Below are 6 point defects in crystals that contain chromium. For each, the maximum atomic spin moment and maximum gap near the Fermi level were calculated with PBE, using CP2K 2026.2.

```
crystal    crystal structure                                     defect  max. spin moment of an atom (μB)  max. gap near the Fermi level (eV)
CrBiO3                   R32  O vacancy (2-fold site), cell of 29 atoms                             3.111                                 0.2
CrInH2O4                  Pm               In vacancy, cell of 31 atoms                             2.698                                 1.0
CrCuGe2O6                 R3                 Ti-doped, cell of 40 atoms                             3.247                                 0.2
CrF3                    R-3c           H interstitial, cell of 33 atoms                             3.215                                 1.1
CrAgSe2                  R3m                 Cl-doped, cell of 28 atoms                             3.474                                 0.4
CrGeTe3                    –                             16.7% V, sheet                             3.623                                 0.3
```

Knowing the maximum gap near the Fermi level of a crystal in this table does not tell us much about its maximum atomic spin moment.